## Mean nearest-neighbour distance and surface energy of films with (10-10) faces

The table lists 11 films with (10-10) faces with their mean nearest-neighbour distance and surface energy. We calculate all values with SevenNet-l3i5 in SevenNet 0.13.0.

```
crystal	crystal structure	film	mean nearest-neighbour distance (Å)	surface energy (J/m²)
CsTlI2(10-10)	P-3m1	9.0 Å	3.494	0.064
InSb(10-10)	wurtzite	16.2 Å	2.855	0.275
Al(10-10)	hcp	12.3 Å	2.798	0.669
FePd(10-10)	R-3m	4.7 Å	2.443	1.345
AlAs(10-10)	wurtzite	7.0 Å	2.421	0.613
CoNiSi4(10-10)	R-3m	5.4 Å	2.258	1.614
HfN(10-10)	NiAs type	8.1 Å	2.209	1.920
BeS(10-10)	wurtzite	11.8 Å	2.069	0.543
ZnO(10-10)	wurtzite	11.2 Å	1.948	0.851
MgZnO2(10-10)	R-3m	4.4 Å	1.917	1.653
LiC6(10-10)	P6/mmm	3.7 Å	1.468	3.056
```

Crystals with a larger mean nearest-neighbour distance mostly have a lower surface energy. An exception is FePd(10-10) against BeS(10-10): FePd(10-10) has the larger mean nearest-neighbour distance of the two (2.443 Å against 2.069 Å), yet its surface energy of 1.345 J/m² is higher than that of BeS(10-10) (0.543 J/m²). CoNiSi4(10-10) and ZnO(10-10) give one more counterexample. Here CoNiSi4(10-10) has the larger mean nearest-neighbour distance: 2.258 Å versus 1.948 Å. But the surface energy of CoNiSi4(10-10) is 1.614 J/m², and that value is higher than the 0.851 J/m² of ZnO(10-10). The mean nearest-neighbour distance of CsTlI2(10-10) is 3.494 Å. This is the largest value here. The smallest value belongs to LiC6(10-10), at 1.468 Å.